Below are the maximum atomic spin moment and gap between filled and empty levels of 10 point defects in crystals that contain sodium, all calculated with r2SCAN in GPAW.

```
crystal	crystal structure	defect	max. spin moment of an atom (μB)	gap between filled and empty levels (eV)
Na3BN2	P2_1/c	Na vacancy (4-fold site), cell of 23 atoms	0.078	0.00
Na3CaYSe4	P-43m	Ca-on-Y antisite, cell of 36 atoms	0.059	0.00
NaHS	P2_1/m	Na vacancy, cell of 35 atoms	0.076	0.00
NaAuS	P6_3/mmc	S vacancy, cell of 23 atoms	0.000	0.00
Na3Sb	P6_3/mmc	Sn-doped, cell of 24 atoms	0.159	0.00
NaBeAs	P6_3/mmc	B-doped, cell of 24 atoms	0.109	0.15
KNa2BN2	I4/mmm	Pb-doped, cell of 30 atoms	0.159	0.57
NaReO4	I4_1/a	H interstitial, cell of 25 atoms	0.619	0.79
NaSi2N3	Cmc2_1	N vacancy (3-fold site), cell of 35 atoms	0.176	1.20
NaCl	rock salt	Cl interstitial, cell of 33 atoms	0.233	1.30
```

Broadly speaking, a crystal with a larger gap between filled and empty levels also has a larger maximum atomic spin moment, but the pattern is not strict. Compare B-doped NaBeAs with Sn-doped Na3Sb. The gap between filled and empty levels of B-doped NaBeAs is larger (0.15 eV against 0.00 eV), and still its maximum atomic spin moment of 0.109 μB is smaller than that of Sn-doped Na3Sb, which is 0.159 μB. The H interstitial in NaReO4 has the largest maximum atomic spin moment in the table, at 0.619 μB, and the S vacancy in NaAuS the smallest, at 0.000 μB.